The table lists the formation energy, density and mean nearest-neighbour distance of 10 crystals that contain aluminium. All values were calculated with SevenNet-l3i5 in SevenNet 0.13.0.

```
crystal              formation energy (eV/atom)  density (g/cm³)  mean nearest-neighbour distance (Å)
Al3Ga3As2P4 (Pmm2)                       −0.497              3.6                               2.3959
Y2AlGaN4 (Pm)                            −1.107              4.6                               2.0170
ScAlN2 (C2/m)                            −1.509              4.1                               2.0870
Ti4AlN3 (P6_3/mmc)                       −1.527              4.7                               2.1899
AlGaIn3As3N2 (Cm)                        −0.149              5.6                               2.2021
AlGa4P5 (Imm2)                           −0.467              3.7                               2.3760
Y2AlN3 (Immm)                            −1.329              5.3                               2.2344
NaAlGa (P4/nmm)                          −0.128              3.0                               2.8291
ZnAlCu12Bi2 (P-6m2)                       0.095              9.2                               2.5888
Al2TlCuO4 (P-6m2)                        −2.012              6.8                               1.9722
```

In most cases, a higher formation energy goes with a larger mean nearest-neighbour distance. There may be exceptions. Y2AlGaN4 and Ti4AlN3 go against this trend. The formation energy of Y2AlGaN4 is higher (−1.107 eV/atom against −1.527 eV/atom). But its mean nearest-neighbour distance is smaller (2.0170 Å against 2.1899 Å). In the table, the mean nearest-neighbour distance ranges from 1.9722 Å for Al2TlCuO4 to 2.8291 Å for NaAlGa. So NaAlGa has the largest mean nearest-neighbour distance and Al2TlCuO4 the smallest mean nearest-neighbour distance.